# Calculated maximum gap near the Fermi level and substitution energy of point defects in crystals that contain zinc

For each of 10 point defects in crystals that contain zinc, the table lists the maximum gap near the Fermi level and substitution energy. These are computed values, obtained with PBE as implemented in CP2K.

| crystal | crystal structure | defect | max. gap near the Fermi level (eV) | substitution energy (eV) |
|---|---|---|---|---|
| ZnHg2Te3 | C2 | In-doped, cell of 24 atoms | 0.216 | 0.1 |
| MgZn3CdO5 | R3m | Sn-doped, cell of 40 atoms | 0.229 | 0.0 |
| Zn5HgSe3S3 | P3m1 | As-doped, cell of 36 atoms | 0.435 | 1.6 |
| ZnCd3SeS3 | Pmm2 | P-doped, cell of 32 atoms | 0.878 | 2.2 |
| CdZnS2 | P-4m2 | Au-doped, cell of 32 atoms | 0.904 | 2.3 |
| Mg2Zn3O5 | R3m | S-doped, cell of 30 atoms | 1.021 | 1.9 |
| Zn2CdS3 | P3m1 | Al-doped, cell of 36 atoms | 1.109 | 0.6 |
| Mg3ZnO4 | Pm-3m | In-doped, cell of 32 atoms | 1.423 | 2.2 |
| ZnS | wurtzite | P-doped, cell of 36 atoms | 1.890 | 2.5 |
| ZnAl2O4 | spinel | Sn-doped, cell of 28 atoms | 2.652 | 6.6 |

- If one sorts the crystals by substitution energy, the maximum gap near the Fermi level mostly increases along with it: a higher substitution energy tends to come with a larger maximum gap near the Fermi level.
- Compare P-doped ZnCd3SeS3 with Al-doped Zn2CdS3. The substitution energy of P-doped ZnCd3SeS3 is higher (2.2 eV against 0.6 eV), while its maximum gap near the Fermi level is smaller (0.878 eV against 1.109 eV), contrary to the tendency.
- The largest maximum gap near the Fermi level in the table belongs to Sn-doped ZnAl2O4, at 2.652 eV. The smallest belongs to In-doped ZnHg2Te3, at 0.216 eV.

For the defects, two conventions apply: they are neutral, and atoms are exchanged with the pure elements.